We calculated the shear modulus and mean nearest-neighbour distance of 19 crystals of space group P4/mmm with PET-OMat-S in UPET. The table reports the results.

```
crystal     shear modulus (GPa)  mean nearest-neighbour distance (Å)
Sr2CaAsBr3                 20.0                                 3.07
Mn2GaRh                    46.0                                 2.64
TaVCN                     169.6                                 2.13
CaZnSn2                    19.0                                 3.26
Nb5WSi4                    23.9                                 2.75
Ti3Rh2Mo                   52.2                                 2.68
LuAlN2                    154.7                                 2.24
VCr5Co4                    84.3                                 2.48
TiMoCN                    123.0                                 2.14
Al4CuRh5                   95.9                                 2.56
Ti2AlCo                    39.8                                 2.64
RbPbI2Br                    6.7                                 3.34
Fe3Ni2Pt                   90.9                                 2.53
TaCo2Ir                   154.8                                 2.64
BaPd2Sb2                   24.9                                 2.91
AgMo                       45.4                                 2.67
Zn2Al3Ni5                  51.2                                 2.49
Ti2InW                     69.1                                 2.79
HfSiN2                     65.0                                 2.24
```

The shear modulus ranges from 6.7 GPa for RbPbI2Br to 169.6 GPa for TaVCN. Crystals with a higher shear modulus tend to have a smaller mean nearest-neighbour distance. TaCo2Ir and HfSiN2 form an exception. The shear modulus of TaCo2Ir (154.8 GPa) is higher than that of HfSiN2 (65.0 GPa). Even so, the mean nearest-neighbour distance of TaCo2Ir (2.64 Å) is larger than that of HfSiN2 (2.24 Å). Of the crystals in the table, 4 contain nitrogen. Their shear modulus averages 128.1 GPa, against 54.9 GPa for the others.

The calculations leave open whether each of these crystals can be made. Some exist only as proposals on paper.